**Lattice parameter a and density of states near the Fermi level in crystals of space group P4/nmm that contain germanium**

The following table contains the lattice parameter a and density of states near the Fermi level of 11 crystals of space group P4/nmm that contain germanium. None of the values are measured. They were obtained from calculations with PBE in GPAW.

| crystal | a (Å) | DOS within 0.2 eV of the Fermi level (states/eV per atom) |
|---|---|---|
| PdRuGe | 3.85 | 1.2 |
| TiGe | 3.54 | 0.6 |
| TiRuGe | 4.00 | 0.5 |
| MgMnGe | 3.89 | 0.6 |
| LaPt2SiGe | 4.37 | 0.5 |
| PdIrGe | 3.90 | 0.7 |
| NaAlGe | 4.19 | 0.1 |
| LiBe2SiGe | 3.75 | 0.2 |
| MnGaGe | 3.94 | 0.6 |
| Cu2Ge | 3.74 | 0.4 |
| CuGeO2 | 3.79 | 0.3 |

No clear connection between the density of states near the Fermi level and the lattice parameter a can be seen among these crystals.